Crystals that contain nitrogen: estimated Vickers hardness, Debye temperature and refractive index

The table below lists the estimated Vickers hardness, Debye temperature and refractive index of 8 crystals that contain nitrogen, all calculated with PBE in VASP.

```
crystal,estimated Vickers hardness (GPa),elastic Debye temperature (K),long-wavelength refractive index
InB3N4 (P-43m),21,861,2.37
AlB3N4 (P-43m),36,1436,2.17
Si3Ge3N8 (R3),18,774,2.28
GaAlN2 (R3m),17,723,2.29
AlN (wurtzite),18,925,2.13
SiGe5N8 (I-4),16,665,2.37
Si3N4 (I-43d),23,1024,2.17
Al3InN4 (P-43m),15,680,2.31
```

Crystals with a higher Debye temperature tend to have a lower refractive index. Not every pair follows the trend. Compare InB3N4 and GaAlN2: the Debye temperature is 861 K for InB3N4 and 723 K for GaAlN2, while the refractive index is 2.37 and 2.29, so here the refractive index is higher for the crystal whose Debye temperature is higher.